Computed gap between filled and empty levels and maximum atomic spin moment, point defects in crystals that contain titanium

For 15 point defects in crystals that contain titanium I calculated the gap between filled and empty levels and maximum atomic spin moment with PBE+U, using SIESTA. The results are in the table. The structures were relaxed beforehand with PBE, not with the method used here.

| crystal | crystal structure | defect | gap between filled and empty levels (eV) | max. spin moment of an atom (μB) |
|---|---|---|---|---|
| MgTiB2O6 | R-3 | Al-doped, cell of 40 atoms | 0.0 | 0.08 |
| TiZnO3 | Pna2_1 | Al-doped, cell of 40 atoms | 0.0 | 0.16 |
| Ba2SrTi3O9 | P3m1 | Bi-doped, cell of 30 atoms | 0.1 | 0.16 |
| SrTi2PbO6 | P4mm | 12.5% Bi | 0.2 | 0.18 |
| NaTi2BiO6 | C2/m | F-doped, cell of 30 atoms | 0.4 | 0.57 |
| Sr5ZrTi4O15 | R-3m | Ti vacancy (site 1 of 2), cell of 24 atoms | 0.0 | 0.59 |
| BaTiO3 | Amm2 | N-doped, cell of 30 atoms | 0.9 | 0.65 |
| PbTiO3 | Cmm2 | N-doped, +1% biaxial strain in the (110) plane, cell of 30 atoms | 0.3 | 0.67 |
| TiSi2O6 | C2 | Si vacancy, cell of 35 atoms | 0.4 | 0.90 |
| BaSrTi2O6 | R3m | Ti vacancy (site 2 of 2), cell of 29 atoms | 0.1 | 0.92 |
| Ti3VO8 | Pm | Cl-doped, cell of 24 atoms | 0.9 | 1.80 |
| SrTiO3 | cubic perovskite | Ti-on-Sr antisite, cell of 40 atoms | 0.8 | 1.85 |
| TiSiO4 | I-4m2 | Ti interstitial, −1.5% biaxial strain in the (001) plane, cell of 25 atoms | 0.5 | 2.11 |
| ZrTi2Pb3O9 | P4mm | Fe-doped, cell of 30 atoms | 0.2 | 3.47 |
| Ti3MnO8 | P6_3mc | Ta-doped, cell of 24 atoms | 1.4 | 3.85 |

As a rule in this table, a larger gap between filled and empty levels goes together with a larger maximum atomic spin moment. An exception is N-doped BaTiO3: its gap between filled and empty levels is larger than that of Fe-doped ZrTi2Pb3O9 (0.9 eV against 0.2 eV), yet its maximum atomic spin moment is smaller (0.65 μB against 3.47 μB).